For 8 crystals of space group Cmme, the table gives the band gap on the k-point mesh, maximum atomic spin moment and formation energy. These are calculated values, obtained with PBE+U in VASP. A gap below 0.1 eV counts as zero.

```json
[
  {"crystal": "LaCrSi2O7", "gap on the k-point mesh (eV)": 1.10, "max. spin moment of an atom (μB)": 2.9, "formation energy (eV/atom)": -3.14},
  {"crystal": "LaMnSi2O7", "gap on the k-point mesh (eV)": 1.61, "max. spin moment of an atom (μB)": 3.9, "formation energy (eV/atom)": -3.13},
  {"crystal": "LuCoSi2O7", "gap on the k-point mesh (eV)": 0.53, "max. spin moment of an atom (μB)": 1.9, "formation energy (eV/atom)": -2.93},
  {"crystal": "K2VCoF8", "gap on the k-point mesh (eV)": 0.71, "max. spin moment of an atom (μB)": 2.8, "formation energy (eV/atom)": -2.92},
  {"crystal": "KLaCrO4", "gap on the k-point mesh (eV)": 0.72, "max. spin moment of an atom (μB)": 2.1, "formation energy (eV/atom)": -2.70},
  {"crystal": "SrCoB3O7", "gap on the k-point mesh (eV)": 1.24, "max. spin moment of an atom (μB)": 3.1, "formation energy (eV/atom)": -2.69},
  {"crystal": "GdFeGe2O7", "gap on the k-point mesh (eV)": 1.96, "max. spin moment of an atom (μB)": 6.8, "formation energy (eV/atom)": -2.43},
  {"crystal": "YNiSn2O7", "gap on the k-point mesh (eV)": 0.36, "max. spin moment of an atom (μB)": 1.3, "formation energy (eV/atom)": -2.19}
]
```

- The maximum atomic spin moment ranges from 1.3 μB for YNiSn2O7 up to 6.8 μB for GdFeGe2O7.
- If we compare two crystals, the one with the larger band gap on the k-point mesh will in most cases also have the larger maximum atomic spin moment.
- One exception: KLaCrO4 has a larger band gap on the k-point mesh than K2VCoF8 (0.72 eV against 0.71 eV), while its maximum atomic spin moment is smaller (2.1 μB against 2.8 μB).